This table holds the calculated density and mean nearest-neighbour distance of 13 crystals that contain zinc. The calculations were done in UPET at the PET-MAD-S 1.6 level. Keep in mind that the mean atomic mass comes from the chemical formula, not from the calculations.

| crystal | structure | density (g/cm³) | mean nearest-neighbour distance (Å) | mean atomic mass (u) |
|---|---|---|---|---|
| Zn6GaBi | R-3m | 7.71 | 2.6475 | 84 |
| Zn5Te4Se | R3m | 5.56 | 2.5866 | 92 |
| CdZnS2 | Pmmn | 5.52 | 2.5484 | 60 |
| ZnPbSbP | Pmm2 | 6.25 | 2.5323 | 106 |
| ZnCu | R-3m | 8.62 | 2.5265 | 64 |
| ZnSe | P6_3mc | 5.27 | 2.4528 | 72 |
| ZnCu2GeSe4 | Aem2 | 5.52 | 2.4039 | 73 |
| MgZn4S5 | R3m | 3.67 | 2.3409 | 45 |
| Sc2Zn2P2C | P-6m2 | 4.12 | 2.2415 | 42 |
| Rb2MgZnF6 | P4/mmm | 4.58 | 2.2012 | 37 |
| ZnAl2SnN4 | Pm | 5.13 | 1.9208 | 37 |
| Mg2Zn2HF7 | Cm | 3.96 | 1.9045 | 26 |
| CaZnC2O6 | R-3 | 3.50 | 1.4748 | 23 |

- The highest density in the table belongs to ZnCu, with 8.62 g/cm³, and the lowest to CaZnC2O6, with 3.50 g/cm³.
- On the whole, a larger mean nearest-neighbour distance tends to come with a higher density.
- Zn5Te4Se and ZnCu go against this tendency. With a mean nearest-neighbour distance of 2.5866 Å, Zn5Te4Se is above ZnCu (2.5265 Å), while the density of Zn5Te4Se, 5.56 g/cm³, is lower than that of ZnCu, 8.62 g/cm³.